# Calculated minimum direct gaps for crystals of three elements

DD-r2SCANH calculations in VASP supplied the minimum direct gaps of the 13 crystals of three elements in the following table. Structural relaxation preceded these calculations and was done with HSE06. The mean atomic mass is fixed by the composition and is not an outcome of the calculations.

| crystal | minimum direct gap (eV) | mean atomic mass (u) |
|---|---|---|
| SiPb6O8 (F-43m) | 4.05 | 93 |
| CsCdF3 (cubic perovskite) | 9.13 | 60 |
| B2SbAs (P-4m2) | 1.14 | 55 |
| KTaO3 (cubic perovskite) | 4.67 | 54 |
| KTaO3 (Cmmm) | 4.99 | 54 |
| KTaO3 (R-3) | 7.62 | 54 |
| RbCdF3 (cubic perovskite) | 9.79 | 51 |
| BaMoO4 (I4_1/a) | 7.04 | 50 |
| AlWO4 (C2/m) | 2.76 | 46 |
| Li9BiSb2 (Immm) | 1.57 | 43 |
| SiGe6O8 (F-43m) | 4.40 | 39 |
| NaCdF3 (cubic perovskite) | 9.81 | 38 |
| MgSiO3 (Cmcm) | 8.91 | 20 |

Ordering the crystals by mean atomic mass does not bring the minimum direct gap into any recognisable order. The 3 crystals that contain cadmium have a mean minimum direct gap of 9.58 eV, the remainder one of 4.71 eV.